Results: mean nearest-neighbour distance and density of states near the Fermi level of crystals of two elements

This page collects the mean nearest-neighbour distance and density of states near the Fermi level of 9 crystals of two elements, as calculated with PBE in VASP.

```
crystal,mean nearest-neighbour distance (Å),DOS within 0.2 eV of the Fermi level (states/eV per atom)
Al5Ag (P2/m),2.83,0.358
Ga2Co (P4/mmm),2.50,0.460
LaO (rock salt),2.58,0.524
Mo2C (P-31m),2.11,0.680
CrW (Cmmm),2.60,0.697
Sc2C (R-3m),2.29,0.803
Co3Au5 (P4mm),2.65,0.851
TiRe (Cmmm),2.65,0.995
NiPd (CsCl type),2.58,1.415
```

Al5Ag has the largest mean nearest-neighbour distance in the table, at 2.83 Å, while Mo2C has the smallest mean nearest-neighbour distance, at 2.11 Å. The table shows no clear relationship between the mean nearest-neighbour distance and the density of states near the Fermi level. The mean nearest-neighbour distance of CrW and of NiPd is nearly identical, at 2.60 Å and 2.58 Å, yet the density of states near the Fermi level is 0.697 states/eV per atom for CrW and 1.415 states/eV per atom for NiPd.